For 18 crystals that contain vanadium, the mean nearest-neighbour distance and maximum atomic spin moment were calculated with AM05. The calculations were run in SIESTA, and the results are collected in the table below. The column of mean atomic masses is derived from the formula, not from the calculations.

| crystal | mean nearest-neighbour distance (Å) | mean atomic mass (u) | max. spin moment of an atom (μB) |
|---|---|---|---|
| VSnO4 (Cmmm) | 1.948 | 39 | 1.00 |
| VFe (CsCl type) | 2.460 | 53 | 0.91 |
| VSn3O8 (Immm) | 1.989 | 45 | 0.93 |
| V3SnO8 (Immm) | 1.930 | 33 | 1.09 |
| VPO3 (R3m) | 1.748 | 26 | 1.65 |
| VSnO4 (I4_1md) | 1.936 | 39 | 0.96 |
| ZrVW2Si4 (Pm) | 2.504 | 78 | 0.38 |
| VO2 (rutile) | 1.905 | 28 | 0.98 |
| VBO3 (R-3c) | 1.513 | 22 | 1.90 |
| VGeSn (Fdd2) | 2.677 | 81 | 0.58 |
| TaVO4 (P-4m2) | 1.983 | 49 | 1.83 |
| V2Mn2O7 (C2/m) | 1.798 | 29 | 4.21 |
| V2MnCdO7 (C2) | 1.795 | 35 | 4.23 |
| HfTiV2O8 (Cmm2) | 1.894 | 38 | 1.02 |
| TaVSe5 (P2/m) | 2.442 | 90 | 0.91 |
| LaVO3 (R-3c) | 2.062 | 48 | 1.68 |
| Ta2NbV2CrC4 (Pm) | 2.056 | 66 | 0.00 |
| V2Sb2P3Cl3 (Pmm2) | 2.392 | 54 | 1.86 |

The maximum atomic spin moment and the mean nearest-neighbour distance tend to move in opposite directions. The tendency does not hold for V2Sb2P3Cl3 and VO2: V2Sb2P3Cl3 has the larger maximum atomic spin moment, 1.86 μB against 0.98 μB, but a larger mean nearest-neighbour distance, 2.392 Å against 1.905 Å. LaVO3 and VSnO4 (I4_1md) likewise do not follow the tendency. With 1.68 μB, LaVO3 has a larger maximum atomic spin moment than VSnO4 (I4_1md), which reaches 0.96 μB. The mean nearest-neighbour distance of LaVO3 is nonetheless larger, at 2.062 Å against 1.936 Å. Among the 12 entries that contain oxygen, the mean maximum atomic spin moment is 1.79 μB. Among the other entries, it is 0.77 μB. The maximum atomic spin moment ranges from 0.00 μB for Ta2NbV2CrC4 to 4.23 μB for V2MnCdO7.